A table of formation energy and net spin moment per atom for crystals of space group R3m that contain ruthenium

For 7 crystals of space group R3m that contain ruthenium, we calculate the formation energy and net spin moment per atom with PBEsol, running the calculations in Quantum ESPRESSO, and collect the results in the table below. The mean atomic mass does not come from the calculations. It follows directly from the chemical formula.

| crystal | mean atomic mass (u) | formation energy (eV/atom) | net moment per atom (μB) |
|---|---|---|---|
| CoNi2Ru | 69.3 | 0.23 | 0.53 |
| CoRu3Mo3 | 92.9 | 0.19 | 0.12 |
| Co2NiRu2 | 75.7 | 0.16 | 0.74 |
| Ni2CuRu | 70.5 | 0.15 | 0.16 |
| Co3NiRu | 67.3 | 0.13 | 1.04 |
| CoIr2Ru2 | 129.1 | 0.06 | 0.30 |
| Ba3Mn2RuO9 | 51.1 | -2.19 | 0.13 |

The largest net spin moment per atom belongs to Co3NiRu (1.04 μB) and the smallest to CoRu3Mo3 (0.12 μB). This set of crystals reveals no clear connection between the mean atomic mass and the net spin moment per atom.